This screening covers 12 point defects in crystals that contain indium. For each crystal, the maximum shift of a host atom, maximum gap near the Fermi level and outward shift of the neighbours were computed at the LDA level using VASP.

| crystal | crystal structure | defect | max. shift of a host atom (Å) | max. gap near the Fermi level (eV) | mean outward shift of neighbours (Å) |
|---|---|---|---|---|---|
| Al2In3AsP4 | R3m | Al vacancy (site 1 of 2), cell of 29 atoms | 1.984 | 0.24 | −0.527 |
| AlIn6P7 | I-4m2 | P vacancy (site 3 of 4), cell of 27 atoms | 0.693 | 0.28 | −0.143 |
| Al3In2As3P2 | R3m | Al vacancy (next to 1 As and 3 P), cell of 29 atoms | 0.355 | 0.91 | −0.064 |
| Al2InN3 | Cm | N vacancy (site 3 of 6), cell of 35 atoms | 0.234 | 2.21 | 0.016 |
| GaInO3 | R3c | Ga vacancy, cell of 39 atoms | 0.229 | 2.00 | 0.170 |
| AlIn3O6 | R3 | In-on-Al antisite, cell of 40 atoms | 0.212 | 1.84 | 0.171 |
| Al3InN4 | Pm-3m | Al vacancy, cell of 31 atoms | 0.197 | 2.45 | 0.181 |
| InAlN2 | I-42d | Al-on-In antisite, cell of 32 atoms | 0.190 | 1.66 | −0.187 |
| ScZnInO4 | R3m | O vacancy (next to 1 Sc and 3 Zn), cell of 27 atoms | 0.156 | 1.06 | −0.066 |
| AlGa2In2N5 | R3m | Al-on-In antisite (site 2 of 2), cell of 40 atoms | 0.139 | 0.89 | −0.133 |
| InGaZnO4 | R3m | O vacancy (next to 1 Ga and 3 In), cell of 27 atoms | 0.096 | 0.49 | −0.017 |
| YScInN3 | P3m1 | Sc-on-In antisite, cell of 24 atoms | 0.057 | 0.83 | −0.046 |

- There is a tendency for maximum gap near the Fermi level and outward shift of the neighbours to move in the same direction. Crystals with a larger maximum gap near the Fermi level mostly show a larger outward shift of the neighbours.
- The trend does not hold for the Al-on-In antisite in InAlN2 and the O vacancy in InGaZnO4. The Al-on-In antisite in InAlN2 has a larger maximum gap near the Fermi level than the O vacancy in InGaZnO4 (1.66 eV and 0.49 eV). Its outward shift of the neighbours of −0.187 Å is still smaller than the −0.017 Å of the O vacancy in InGaZnO4.
- The mean outward shift of the neighbours is −0.245 Å for the 3 crystals that contain phosphorus. It is 0.010 Å for all other crystals listed.